This memo covers 10 crystals of space group I-4. For each one the table gives the mean nearest-neighbour distance and formation energy, calculated with SevenNet-l3i5 in SevenNet. These calculations do not show whether all of these crystals can be made. Some of them exist only on paper.

| crystal | mean nearest-neighbour distance (Å) | formation energy (eV/atom) |
|---|---|---|
| Hf2NbAlO8 | 1.909 | -3.10 |
| Zr2HfSnO8 | 2.042 | -2.91 |
| BaSrHfSnO6 | 2.218 | -2.80 |
| BaSrZrSnO6 | 2.226 | -2.73 |
| BaSrTiSnO6 | 2.154 | -2.65 |
| Sc2CdS4 | 2.474 | -1.34 |
| ZnAl2S4 | 2.290 | -1.03 |
| ScGaIn2N4 | 2.051 | -0.48 |
| ZnIn2Te4 | 2.743 | -0.40 |
| CdCu2GeTe4 | 2.634 | -0.19 |

I find the largest mean nearest-neighbour distance for ZnIn2Te4, 2.743 Å, and the smallest mean nearest-neighbour distance for Hf2NbAlO8, 1.909 Å. Crystals with a higher formation energy tend to have a larger mean nearest-neighbour distance as well, though not in every case. Not every crystal fits. Compared with BaSrZrSnO6, ScGaIn2N4 has a higher formation energy (-0.48 eV/atom versus -2.73 eV/atom) but a smaller mean nearest-neighbour distance (2.051 Å versus 2.226 Å). The series BaSrTiSnO6 2.154 Å, BaSrZrSnO6 2.226 Å, BaSrHfSnO6 2.218 Å changes one element down a group of the periodic table, yet the mean nearest-neighbour distance goes up at some steps and down at others.